# Computed minimum direct gap and effective hole mass for crystals of three elements

For 9 crystals of three elements, the table gives the minimum direct gap and effective hole mass. These are calculated values, obtained with PBE+rVV10L in VASP. The crystal structures were relaxed beforehand with rVV10. Unlike the other columns, the mean atomic mass is taken from the formula rather than calculated.

| crystal | minimum direct gap (eV) | mean atomic mass (u) | hole mass (mₑ) |
|---|---|---|---|
| CdSnO2 (P4mm) | 1.2 | 66 | 0.81 |
| SnPbO2 (Cmc2_1) | 1.6 | 89 | 1.55 |
| WMo3O12 (Pm) | 2.3 | 41 | 1.79 |
| Ge2SeS (Pmc2_1) | 1.2 | 64 | 0.56 |
| PtSn3S8 (P-3m1) | 1.3 | 67 | 1.98 |
| MgSnO2 (P4mm) | 1.9 | 44 | 1.74 |
| GeSnS2 (Pmc2_1) | 1.3 | 64 | 0.78 |
| Hf3TiS8 (P-3m1) | 0.4 | 70 | 0.78 |
| PbSeO3 (P2_1/m) | 2.8 | 67 | 2.01 |

The minimum direct gap is largest for PbSeO3, with 2.8 eV, and smallest for Hf3TiS8, with 0.4 eV. The effective hole mass and the minimum direct gap tend to move in the same direction here, so crystals with a larger effective hole mass generally have a larger minimum direct gap. One exception is PtSn3S8, with an effective hole mass of 1.98 mₑ and a minimum direct gap of 1.3 eV, compared with MgSnO2, with an effective hole mass of 1.74 mₑ and a minimum direct gap of 1.9 eV. Its effective hole mass is larger, but its minimum direct gap is smaller. For PtSn3S8 and PbSeO3, the effective hole mass hardly differs (1.98 mₑ against 2.01 mₑ), whereas the minimum direct gap does (1.3 eV against 2.8 eV).